### Crystals of two elements: computed birefringence and minimum direct gap

The following table holds the birefringence and minimum direct gap of 10 crystals of two elements. All values come from calculations with PBEsol in Quantum ESPRESSO.

| crystal | birefringence, extraordinary less ordinary index | minimum direct gap (eV) |
|---|---|---|
| BeS (wurtzite) | 0.0273 | 5.02 |
| GeC5 (P3m1) | 0.0282 | 2.49 |
| CaCl2 (rutile) | 0.0298 | 5.25 |
| AgCl (zinc blende) | 0.0000 | 1.04 |
| MgSe (wurtzite) | 0.0320 | 2.53 |
| CsBr (rock salt) | 0.0000 | 4.34 |
| ZnF2 (P3_121) | 0.0103 | 3.76 |
| RbN3 (P4/mmm) | 0.4116 | 3.71 |
| Y2O3 (P6/mmm) | 0.2686 | 2.15 |
| BP (zinc blende) | 0.0000 | 3.38 |

The minimum direct gap spans from 1.04 eV for AgCl to 5.25 eV for CaCl2. For these crystals, knowing the birefringence tells us little about the minimum direct gap.